## Computed formation energy, minimum optical phonon frequency, volume per atom and maximum zone-centre phonon frequency without LO shift of crystals of space group Pm

We calculate the formation energy, minimum optical phonon frequency, volume per atom and maximum zone-centre phonon frequency without LO shift of 10 crystals of space group Pm with PET-MAD-S 1.6 in UPET 0.3.1 and collect the values in the table below.

```json
[
  {"crystal": "WMoSi3Ge", "formation energy (eV/atom)": -0.273, "min. optical phonon at Γ (cm⁻¹)": 133.22, "volume per atom (Å³)": 13.7, "max. phonon at Γ, no LO shift (cm⁻¹)": 441},
  {"crystal": "Cu3Ag2PdSn2", "formation energy (eV/atom)": -0.014, "min. optical phonon at Γ (cm⁻¹)": 54.51, "volume per atom (Å³)": 15.9, "max. phonon at Γ, no LO shift (cm⁻¹)": 186},
  {"crystal": "Zn6TeSe3S2", "formation energy (eV/atom)": -0.849, "min. optical phonon at Γ (cm⁻¹)": 49.60, "volume per atom (Å³)": 22.6, "max. phonon at Γ, no LO shift (cm⁻¹)": 301},
  {"crystal": "CuAg5Ge2", "formation energy (eV/atom)": 0.162, "min. optical phonon at Γ (cm⁻¹)": 44.49, "volume per atom (Å³)": 16.6, "max. phonon at Γ, no LO shift (cm⁻¹)": 171},
  {"crystal": "AlIn5As4P2", "formation energy (eV/atom)": -0.409, "min. optical phonon at Γ (cm⁻¹)": 43.94, "volume per atom (Å³)": 26.5, "max. phonon at Γ, no LO shift (cm⁻¹)": 360},
  {"crystal": "BeCd2HgTe4", "formation energy (eV/atom)": -0.441, "min. optical phonon at Γ (cm⁻¹)": 26.14, "volume per atom (Å³)": 31.6, "max. phonon at Γ, no LO shift (cm⁻¹)": 421},
  {"crystal": "Al4Ga4SbN7", "formation energy (eV/atom)": -0.840, "min. optical phonon at Γ (cm⁻¹)": 20.54, "volume per atom (Å³)": 13.0, "max. phonon at Γ, no LO shift (cm⁻¹)": 780},
  {"crystal": "ScGe4Bi3Te10", "formation energy (eV/atom)": -0.275, "min. optical phonon at Γ (cm⁻¹)": -90.35, "volume per atom (Å³)": 32.6, "max. phonon at Γ, no LO shift (cm⁻¹)": 207},
  {"crystal": "Si3GeSn2P8", "formation energy (eV/atom)": 0.097, "min. optical phonon at Γ (cm⁻¹)": -111.79, "volume per atom (Å³)": 22.7, "max. phonon at Γ, no LO shift (cm⁻¹)": 531},
  {"crystal": "In3BN4", "formation energy (eV/atom)": -0.049, "min. optical phonon at Γ (cm⁻¹)": -474.91, "volume per atom (Å³)": 12.9, "max. phonon at Γ, no LO shift (cm⁻¹)": 1047}
]
```

Knowing the formation energy tells us little about the maximum zone-centre phonon frequency without LO shift here. Of all entries, CuAg5Ge2 reaches the highest formation energy (0.162 eV/atom), while Zn6TeSe3S2 stays at the lowest (-0.849 eV/atom). Nearly equal formation energies, -0.849 eV/atom for Zn6TeSe3S2 and -0.840 eV/atom for Al4Ga4SbN7, come with maximum zone-centre phonon frequencies without LO shift that differ clearly, 301 cm⁻¹ and 780 cm⁻¹. Of the crystals, 4 contain germanium. Their mean formation energy is -0.072 eV/atom, compared with -0.434 eV/atom for the rest. Check the table for negative frequencies first. Each one represents an imaginary mode, and a single imaginary mode is enough to show that the structure is unstable in this form.